The table below lists the net spin moment per atom and band gap on the k-point mesh of 11 crystals that contain manganese, as calculated with r2SCAN in VASP. All calculations start from geometries that had been relaxed with PBE+U. Gaps under 0.1 eV are given as zero. The column for mean atomic mass follows from the formula of each crystal and does not depend on the calculations.

| crystal | net moment per atom (μB) | mean atomic mass (u) | gap on the k-point mesh (eV) |
|---|---|---|---|
| Rb2Mn8O17 (C2/m) | 0.889 | 32.68 | 0.00 |
| Na2MnB2O6 (R-3) | 0.272 | 19.87 | 2.03 |
| LiYMn3O8 (P3m1) | 0.692 | 29.90 | 1.75 |
| La5MnOs3O16 (P-1) | 0.077 | 63.05 | 0.00 |
| Mn2Co2O7 (Fdd2) | 0.182 | 30.89 | 0.47 |
| LuMnO3 (P6_3cm) | 0.000 | 55.58 | 0.94 |
| K2Li4Mn2O5 (P2_1/c) | 0.000 | 22.76 | 0.87 |
| Mn3ZnNi4O12 (Im-3) | 0.750 | 32.85 | 0.00 |
| Na2Mn3AsO8 (R-3m) | 0.000 | 29.55 | 0.12 |
| Sr2Mn6O13 (C2/m) | 0.952 | 33.95 | 0.00 |
| Li2MnF5 (C2/c) | 0.000 | 20.48 | 1.55 |

As a rule, those crystals whose band gap on the k-point mesh is larger have a mean atomic mass that is lower. Not every pair follows the trend. LuMnO3, whose band gap on the k-point mesh is larger than that of Rb2Mn8O17 (0.94 eV versus 0.00 eV), has a mean atomic mass of 55.58 u, which is higher than the 32.68 u found for Rb2Mn8O17. A mean band gap on the k-point mesh of 1.39 eV is found for the 3 entries that contain lithium, against 0.44 eV for the rest of the table.